For each of 12 films with (001) faces, the table gives ionisation energy and band gap. The values come from calculations with PBE, carried out in the unnamed plane-wave code.

| crystal | crystal structure | film | ionisation energy (eV) | band gap (eV) |
|---|---|---|---|---|
| PbSe(001) | rock salt | 6.2 Å | 4.5 | 1.3 |
| Si(001) | Ia-3 | 6.7 Å, H-capped | 4.4 | 0.7 |
| TaInO4(001) | P2/c | 10.4 Å | 6.7 | 2.6 |
| RbF(001) | rock salt | 23.0 Å | 5.7 | 4.9 |
| In2WO6(001) | P4_2/mnm | 4.8 Å | 5.2 | 0.9 |
| LiBr(001) | rock salt | 8.3 Å | 6.6 | 4.8 |
| HfO2(001) | rutile | 4.9 Å | 4.8 | 2.5 |
| RbBH4(001) | F-43m | 13.9 Å | 6.6 | 5.6 |
| RbBiO2(001) | C2/c | 7.6 Å | 4.4 | 2.1 |
| YTaO4(001) | P2_1 | 10.8 Å | 3.6 | 2.4 |
| Al2O3(001) | C2/m | 5.5 Å | 6.5 | 3.0 |
| MoPbO4(001) | I4_1/a | 9.2 Å | 7.1 | 2.7 |

YTaO4(001) has the lowest ionisation energy in the table, at 3.6 eV. The highest ionisation energy, 7.1 eV, is found for MoPbO4(001). The table shows a tendency for the band gap to be larger in crystals whose ionisation energy is higher.

The tendency does not hold in every case. Compare TaInO4(001) and RbF(001): the former has the higher ionisation energy (6.7 eV against 5.7 eV), but its band gap is smaller (2.6 eV against 4.9 eV). The comparison of In2WO6(001) with YTaO4(001) is also not in line with the tendency: In2WO6(001) has the higher ionisation energy of the two (5.2 eV for In2WO6(001), 3.6 eV for YTaO4(001)), and nevertheless its band gap is smaller (0.9 eV for In2WO6(001), 2.4 eV for YTaO4(001)). Although TaInO4(001) and LiBr(001) are close in ionisation energy, at 6.7 eV and 6.6 eV, they differ clearly in band gap, at 2.6 eV and 4.8 eV.